## Results for crystals of four elements: Poisson's ratio and Debye temperature

For 9 crystals of four elements, the Poisson's ratio and Debye temperature were calculated with PET-MAD-S 1.6 using UPET 0.3.1. The results are tabulated below. The mean atomic mass column followed directly from each formula and was not calculated.

| crystal | structure | mean atomic mass (u) | Poisson's ratio | elastic Debye temperature (K) |
|---|---|---|---|---|
| Zr2TaNbN4 | P-6m2 | 64.0 | 0.2004 | 638.46 |
| HfNbMo2N4 | P2/m | 64.9 | 0.2323 | 634.13 |
| Si5Ge2SnC4 | Pm | 37.7 | 0.2439 | 543.72 |
| In2BAsP2 | Cm | 62.9 | 0.2717 | 352.72 |
| SiGe4SnN8 | I-4 | 39.2 | 0.2889 | 618.37 |
| Na2LiBr2Cl | P3m1 | 41.4 | 0.2908 | 237.69 |
| Al2W4CN | P-3m1 | 101.9 | 0.2943 | 405.93 |
| InSbS2O2 | Cmmm | 55.4 | 0.3015 | 355.03 |
| CuAg5As2S8 | C2 | 63.1 | 0.3930 | 198.94 |

The highest Poisson's ratio in the table belonged to CuAg5As2S8 (0.3930), the lowest to Zr2TaNbN4 (0.2004). In general, the Poisson's ratio was lower where the Debye temperature was higher. Al2W4CN and In2BAsP2 went against this tendency. Al2W4CN had the higher Debye temperature (405.93 K against 352.72 K), yet its Poisson's ratio (0.2943) was higher than that of In2BAsP2 (0.2717). The comparison of InSbS2O2 with Na2LiBr2Cl also went against the tendency: with the higher Debye temperature of the two (355.03 K against 237.69 K), InSbS2O2 still had the higher Poisson's ratio (0.3015 against 0.2908). The mean Poisson's ratio was 0.2540 for the 4 crystals that contain nitrogen and 0.3002 for all other entries.